# Density and mean nearest-neighbour distance of crystals of space group Cmcm

The density and mean nearest-neighbour distance of 11 crystals of space group Cmcm were calculated with PET-OMat-S in UPET, and the results are collected in the following table.

| crystal | density (g/cm³) | mean nearest-neighbour distance (Å) |
|---|---|---|
| MgSiO3 | 3.96 | 1.8634 |
| ZnSeO4 | 4.46 | 1.7342 |
| CoHSe2 | 5.39 | 2.0718 |
| Na2AuSb | 5.72 | 2.9414 |
| Fe2CoCu | 8.44 | 2.4792 |
| Th3In5 | 9.39 | 3.1352 |
| CsYHgSe3 | 5.55 | 2.8807 |
| Ca2AuN | 5.99 | 2.5252 |
| VPO4 | 3.57 | 1.6167 |
| KZrCuS3 | 3.65 | 2.4998 |
| BaCoSeO | 5.56 | 2.3499 |

There is a general tendency for the density to be higher in crystals whose mean nearest-neighbour distance is larger, even if not every pair follows it. CsYHgSe3 and Fe2CoCu go against this tendency. CsYHgSe3 has the larger mean nearest-neighbour distance (2.8807 Å against 2.4792 Å), yet its density is lower: 5.55 g/cm³ against 8.44 g/cm³. The mean nearest-neighbour distance ranges from 1.6167 Å for VPO4 up to 3.1352 Å for Th3In5.